Crystals that contain lead, formation energy, volume per atom and density

The table lists formation energy, volume per atom and density for 9 crystals that contain lead, all computed with r2SCAN+rVV10 in the unnamed code.

```
crystal        structure  formation energy (eV/atom)  volume per atom (Å³)  density (g/cm³)
ThPbI6             P-31c                       -1.42                44.364            5.618
ThPbBr6            P-31c                       -1.82                35.849            5.319
SnPb3Te4           Pm-3m                       -0.43                33.581            7.731
BaPbAsCl            Pmm2                       -1.26                32.430            5.823
Sn3PbTe4           Pm-3m                       -0.33                32.344            6.891
Pb6Te3SeS2          Pmmm                       -0.53                30.912            7.919
Pb2SeS            P4/mmm                       -0.69                27.614            7.899
BaPbNCl             Pmm2                       -0.78                26.659            6.135
Ba2CaTi4PbO12       Fmm2                       -3.25                12.364            6.080
```

At -0.33 eV/atom, the formation energy of Sn3PbTe4 is the highest here. The formation energy of Ba2CaTi4PbO12, -3.25 eV/atom, is the lowest. A higher formation energy usually goes with a higher density. ThPbI6 and Ba2CaTi4PbO12 go against this: ThPbI6 has the higher formation energy (-1.42 eV/atom vs -3.25 eV/atom), yet its density is lower (5.618 g/cm³ vs 6.080 g/cm³). A further case is Sn3PbTe4, whose formation energy of -0.33 eV/atom is higher than the -0.53 eV/atom of Pb6Te3SeS2, even though its density of 6.891 g/cm³ is lower than the 7.919 g/cm³ of Pb6Te3SeS2. The 3 crystals that contain tellurium have a mean formation energy of -0.43 eV/atom, the others -1.54 eV/atom.